Table of effective hole mass and mean nearest-neighbour distance for crystals that contain magnesium

The effective hole mass and mean nearest-neighbour distance reported here for 8 crystals that contain magnesium are calculated values. I obtained them with WC, as implemented in SIESTA, and list them in the table.

| crystal | structure | hole mass (mₑ) | mean nearest-neighbour distance (Å) |
|---|---|---|---|
| Mg5HgSe2S4 | P3m1 | 0.45 | 2.49 |
| Mg3Hg2SeS4 | R3m | 0.23 | 2.51 |
| MgZn2CdS4 | P3m1 | 0.52 | 2.38 |
| Mg3CdSeS3 | R3m | 0.57 | 2.49 |
| Mg2TiSiO6 | Cm | 3.37 | 1.84 |
| MgTe | P6_3mc | 0.45 | 2.81 |
| MgZnTeSe | Pmm2 | 0.31 | 2.58 |
| KMg4AsO3 | P-6m2 | 0.78 | 2.14 |

On the whole, the mean nearest-neighbour distance falls as the effective hole mass rises: where the effective hole mass is larger, the mean nearest-neighbour distance is mostly smaller. An exception is MgTe: its effective hole mass of 0.45 mₑ is larger than that of Mg3Hg2SeS4 (0.23 mₑ), but its mean nearest-neighbour distance is larger, 2.81 Å compared with 2.51 Å. Of the crystals in the table, 4 contain selenium. Their effective hole mass averages 0.39 mₑ, against 1.28 mₑ for all others.

Whether all of these crystals can be prepared is not addressed by calculations of this type, and several of them have so far been proposed only on paper.